Calculated mean nearest-neighbour distance and formation energy of crystals of three elements

I calculated the mean nearest-neighbour distance and formation energy of 10 crystals of three elements with PW91, using Quantum ESPRESSO, and the values are collected below.

\begin{tabular}{lrr}
\hline
crystal & mean nearest-neighbour distance (Å) & formation energy (eV/atom) \\
\hline
Zr4CN3 (Pm-3m) & 2.3117 & -1.623 \\
TiNb2N3 (P-3m1) & 2.1700 & -1.290 \\
HfNb2N3 (P-3m1) & 2.2269 & -1.284 \\
Hf4C3N (Pm-3m) & 2.3122 & -1.269 \\
Zr4C3N (Pm-3m) & 2.3402 & -1.205 \\
HfMoN (P3m1) & 2.1672 & -0.807 \\
LiRh2Si2 (P4/mbm) & 2.5091 & -0.739 \\
LiZnSb (P6\_3mc) & 2.7466 & -0.386 \\
LiAg2Ge (Heusler) & 2.7871 & -0.169 \\
In2AsN (P-4m2) & 2.3540 & 0.110 \\
\hline
\end{tabular}

In general, where the formation energy is higher, the mean nearest-neighbour distance tends to be larger too. One exception is HfMoN: its formation energy is higher than that of Zr4CN3 (−0.807 eV/atom against −1.623 eV/atom), yet its mean nearest-neighbour distance is smaller (2.1672 Å against 2.3117 Å).

I also see the tendency broken for In2AsN against LiZnSb. With 0.110 eV/atom, In2AsN has a higher formation energy than LiZnSb (−0.386 eV/atom), while its mean nearest-neighbour distance (2.3540 Å) is smaller than that of LiZnSb (2.7466 Å). The highest formation energy I found is that of In2AsN (0.110 eV/atom). The lowest formation energy is that of Zr4CN3 (−1.623 eV/atom). Averaged over the 3 crystals that contain carbon, the formation energy is −1.366 eV/atom, against −0.652 eV/atom for the rest.